**A table of calculated distance to the site's neighbours and change in volume per atom for tantalum-doped crystals that contain oxygen**

Calculations with CHGNet 0.3.0 in the chgnet package gave the distance to the site's neighbours and change in volume per atom for 7 tantalum-doped crystals that contain oxygen, which are tabulated below.

\begin{tabular}{lrrrr}
\hline
crystal & crystal structure & defect & mean distance to neighbours (Å) & change in volume (\%) \\
\hline
Hf3TiO8 & P-43m & Ta-doped, cell of 48 atoms & 1.893 & 0.8 \\
MgZnMo2O8 & P2 & Ta-doped, cell of 24 atoms & 1.931 & 0.3 \\
ZrHfO4 & I4\_1/a & Ta-doped, cell of 24 atoms & 1.939 & 0.3 \\
NbPO5 & P4/nmm & Ta-doped, cell of 28 atoms & 1.959 & -1.0 \\
SnSiO4 & P2\_1 & Ta-doped, cell of 24 atoms & 1.990 & 10.5 \\
WMoO6 & P2\_1 & Ta-doped, cell of 32 atoms & 1.995 & 0.8 \\
HfCdO3 & R3c & Ta-doped, cell of 30 atoms & 2.019 & -0.6 \\
\hline
\end{tabular}

The extremes of the change in volume per atom were 10.5 % for Ta-doped SnSiO4 and −1.0 % for Ta-doped NbPO5. No clear relation between the change in volume per atom and the distance to the site's neighbours was found in this table.